**Exercise: maximum shift of a host atom and defect formation energy for selenium vacancies**

The table holds calculated maximum shift of a host atom and defect formation energy for 15 selenium vacancies. The method was PET-OMat-S, and the program was UPET.

| crystal | crystal structure | defect | max. shift of a host atom (Å) | defect formation energy (eV) |
|---|---|---|---|---|
| Al2Se3 | Cc | Se vacancy (site 3 of 3), cell of 29 atoms | 1.222 | 2.303 |
| Cr4InAgSe8 | F-43m | Se vacancy (next to 3 Cr and 1 In), cell of 27 atoms | 0.757 | 2.149 |
| TaCu3Se4 | P-43m | Se vacancy, cell of 31 atoms | 0.777 | 3.659 |
| PtSe2 | – | Se vacancy, sheet, cell of 35 atoms | 0.061 | 1.217 |
| Pb7TeSe5S | R3m | Se vacancy (site 2 of 5), cell of 41 atoms | 0.197 | 2.026 |
| LaSe | rock salt | Se vacancy, cell of 31 atoms | 0.041 | 4.519 |
| Hf3Se2S4 | – | Se vacancy, sheet, cell of 26 atoms | 0.258 | 2.957 |
| Zn4Te2SeS | Amm2 | Se vacancy, cell of 31 atoms | 0.825 | 3.011 |
| ZrHfSe4 | R-3m | Se vacancy (next to 3 Hf, 3 Se and 1 Zr), cell of 23 atoms | 0.728 | -0.045 |
| CdCu2GeSe4 | I-42m | Se vacancy, cell of 31 atoms | 0.720 | 1.626 |
| K6MnSe4 | P6_3mc | Se vacancy (7-fold site), cell of 43 atoms | 0.253 | 3.760 |
| ZnCd2SeS2 | P3m1 | Se vacancy (site 2 of 2), cell of 35 atoms | 0.575 | 2.097 |
| Pb7Se2S5 | C2/m | Se vacancy, cell of 27 atoms | 0.253 | 2.206 |
| Sn3TeSe2 | P-3m1 | Se vacancy, cell of 23 atoms | 0.453 | 1.946 |
| Zn2TeSe | P-4m2 | Se vacancy, cell of 31 atoms | 0.780 | 3.163 |

The maximum shift of a host atom and the defect formation energy show no clear relation in this table. Of all the crystals, the Se vacancy in Al2Se3 has the largest maximum shift of a host atom. It is 1.222 Å. At the other end stands the Se vacancy in LaSe, with 0.041 Å.

The defect energies are for neutral defects. Atoms that are added or removed are exchanged with the pure elements.